# Computed values for point defects in crystals that contain tungsten: outward shift of the neighbours and maximum shift of a host atom

For 14 point defects in crystals that contain tungsten, the outward shift of the neighbours and maximum shift of a host atom were calculated with PBEsol, using VASP, and are collected in the table below.

```
crystal   crystal structure                                                                            defect  mean outward shift of neighbours (Å)  max. shift of a host atom (Å)
WMoSi4                 Cmmm                                                Mo-on-W antisite, cell of 36 atoms                                  0.00                           0.00
WC                  WC type                                                       C vacancy, cell of 35 atoms                                  0.02                           0.03
CrWO4               P-42_1m                                                       W vacancy, cell of 23 atoms                                  0.10                           0.25
NbIr2WO8               Cmmm                                                      Ir vacancy, cell of 23 atoms                                  0.17                           0.25
W3MoO12                P4mm                                  Mo-on-W antisite (site 1 of 3), cell of 32 atoms                                 -0.01                           0.01
TaWC2                 P-6m2                                                       W vacancy, cell of 31 atoms                                  0.06                           0.15
WO3                  P4/mmm  O vacancy (site 2 of 2), +2% biaxial strain in the (001) plane, cell of 31 atoms                                  0.13                           0.24
Ba2CoWO6              Fm-3m                                                       O vacancy, cell of 29 atoms                                  0.11                           0.17
ReWO6                P4/mmm                                                       W vacancy, cell of 31 atoms                                  0.06                           0.09
Ta3WN4                P-6m2                                        Ta vacancy (site 1 of 2), cell of 31 atoms                                  0.06                           0.10
TaWMo2              Heusler                                                      Ta vacancy, cell of 31 atoms                                 -0.05                           0.05
WMoAs2P2                 Cm                                                As-on-W antisite, cell of 36 atoms                                  0.08                           0.21
Ba2ZnWO6              Fm-3m                                                Zn-on-W antisite, cell of 40 atoms                                  0.13                           0.13
WMoC                   P3m1                                                      Mo vacancy, cell of 26 atoms                                 -0.06                           0.06
```

As a tendency, a larger maximum shift of a host atom goes with a larger outward shift of the neighbours. A few crystals may depart from it. Not every pair follows the tendency. The As-on-W antisite in WMoAs2P2 has the larger maximum shift of a host atom (0.21 Å, compared with 0.13 Å for the Zn-on-W antisite in Ba2ZnWO6), yet its outward shift of the neighbours is smaller (0.08 Å, compared with 0.13 Å). A mean maximum shift of a host atom of 0.07 Å is found for the 5 crystals that contain molybdenum, against 0.16 Å for the remaining ones.